Table of maximum gap near the Fermi level, maximum shift of a host atom and defect formation energy for oxygen vacancies

For 7 oxygen vacancies, the table gives the maximum gap near the Fermi level, maximum shift of a host atom and defect formation energy, all calculated in the unnamed code at the r2SCAN level.

```
crystal    crystal structure                                               defect  max. gap near the Fermi level (eV)  max. shift of a host atom (Å)  defect formation energy (eV)
In2O3                    R3m            O vacancy (site 2 of 3), cell of 34 atoms                                1.12                            0.8                           3.5
Rb2SnO2           P2_12_12_1            O vacancy (4-fold site), cell of 39 atoms                                1.48                            0.3                           4.1
GeSn3O8                 Cmmm            O vacancy (site 1 of 3), cell of 47 atoms                                1.86                            0.2                           4.5
GeSnO4                  P2/c  O vacancy (next to 1 Ge and 2 Sn), cell of 23 atoms                                1.86                            0.2                           4.5
ZnO                rock salt                          O vacancy, cell of 53 atoms                                1.15                            0.1                           4.6
TaNbO5                    Pm  O vacancy (next to 1 Nb and 2 Ta), cell of 27 atoms                                1.90                            0.2                           6.1
LuScTa2O8                 C2            O vacancy (site 2 of 4), cell of 23 atoms                                2.53                            0.1                           6.2
```

The defect formation energy ranges from 3.5 eV for the O vacancy in In2O3 up to 6.2 eV for the O vacancy in LuScTa2O8. There is a general tendency here: the defect formation energy is mostly lower where the maximum shift of a host atom is larger. The O vacancy in TaNbO5 and the O vacancy in ZnO go against the trend. With 0.2 Å against 0.1 Å, the O vacancy in TaNbO5 has the larger maximum shift of a host atom, yet its defect formation energy of 6.1 eV is higher than the 4.6 eV of the O vacancy in ZnO. All defects here are neutral. Their energies refer to atoms exchanged with the pure elements.